Density, formation energy and volume per atom across crystals that contain palladium

For this table we took 9 crystals that contain palladium and ran MACE-MPA-0 calculations in MACE to get their density, formation energy and volume per atom. The mean atomic mass in the table was not a calculated result. It followed directly from the formula.

```
crystal        structure  density (g/cm³)  mean atomic mass (u)  formation energy (eV/atom)  volume per atom (Å³)
Co4PdPt2Ir          P2/m             14.3                   116                       0.035                13.461
MnFeNi2PdPt3        Amm2             13.7                   115                      -0.241                13.914
CuAg2AuPd2Sn2         Pm             11.0                   116                      -0.184                17.516
VPd3              I4/mmm             10.4                    93                      -0.246                14.822
Ni2Pd3PtSi3         Amm2              9.9                    80                      -0.651                13.404
NiPd2PtSi4           P-1              8.4                    72                      -0.565                14.230
Ti2NiPdSi2        Pmc2_1              6.2                    53                      -0.832                14.081
BaPd4O8             R-3m              5.4                    53                      -0.927                16.225
Li2PdO2             C2/m              4.7                    30                      -1.247                10.757
```

For formation energy, the range ran from -1.247 eV/atom for Li2PdO2 up to 0.035 eV/atom for Co4PdPt2Ir. When we lined up formation energy against mean atomic mass, the crystals with a higher formation energy mostly had a higher mean atomic mass too, though not in every case. NiPd2PtSi4 and Ni2Pd3PtSi3 were among the cases that broke the trend. With -0.565 eV/atom, NiPd2PtSi4 had a formation energy that was higher than the -0.651 eV/atom of Ni2Pd3PtSi3, and still its mean atomic mass of 72 u was lower than the 80 u of Ni2Pd3PtSi3.